This table covers 10 indium vacancies. Their maximum shift of a host atom and outward shift of the neighbours were obtained from calculations with r2SCAN+D3(BJ) in VASP 6.6.1.

| crystal | crystal structure | defect | max. shift of a host atom (Å) | mean outward shift of neighbours (Å) |
|---|---|---|---|---|
| In2SeS | P-3m1 | In vacancy (next to 1 In and 3 Se), cell of 31 atoms | 1.28 | 0.1 |
| Ga2In2Se3S | P3m1 | In vacancy (next to 1 In and 3 Se), cell of 31 atoms | 1.45 | 0.2 |
| GaInS2 | P-6m2 | In vacancy, cell of 31 atoms | 1.35 | −0.8 |
| GaIn3Se3S | P3m1 | In vacancy (next to 1 In and 3 Se), cell of 31 atoms | 1.25 | −0.8 |
| In4PN3 | P-43m | In vacancy, cell of 31 atoms | 0.70 | 0.1 |
| Zn3In2S6 | P3m1 | In vacancy (6-fold site), cell of 32 atoms | 0.16 | −0.1 |
| InSe | R3m | In vacancy (site 2 of 2), cell of 27 atoms | 1.34 | −0.8 |
| In2TeSe | P3m1 | In vacancy (site 3 of 4), cell of 31 atoms | 1.09 | −0.6 |
| Ga3InS4 | P3m1 | In vacancy, cell of 31 atoms | 1.23 | 0.1 |
| GaIn2S4 | P3m1 | In vacancy (4-fold site), cell of 27 atoms | 0.45 | −0.3 |

In these crystals, the outward shift of the neighbours and the maximum shift of a host atom do not appear to be related in any clear way.